For 9 crystals of space group P4mm that contain oxygen, the formation energy, mean nearest-neighbour distance and band gap were calculated with rVV10 in the unnamed plane-wave code. The results are given in the following table.

```
crystal	formation energy (eV/atom)	mean nearest-neighbour distance (Å)	band gap (eV)
HfGe3Sn2O9	-1.71	2.09	1.53
GeSnO2	-1.32	2.16	0.94
ZnSnO2	-1.26	2.09	1.43
MgCd3Sn2O6	-1.23	2.22	0.00
CuSn3O4	-1.20	2.16	0.00
ZnGeO2	-1.14	2.04	1.53
MgCd3Ge2O6	-1.13	2.18	0.00
Cu3Sn5O8	-1.10	2.11	0.00
CdAu2SnO4	-0.46	2.22	0.00
```

The band gap tends to decrease as the mean nearest-neighbour distance increases. Crystals whose mean nearest-neighbour distance is larger mostly show a smaller band gap. The tendency is not followed by GeSnO2 and Cu3Sn5O8. Here GeSnO2 has the larger mean nearest-neighbour distance, 2.16 Å compared with 2.11 Å, while its band gap of 0.94 eV is larger than the value of 0.00 eV for Cu3Sn5O8.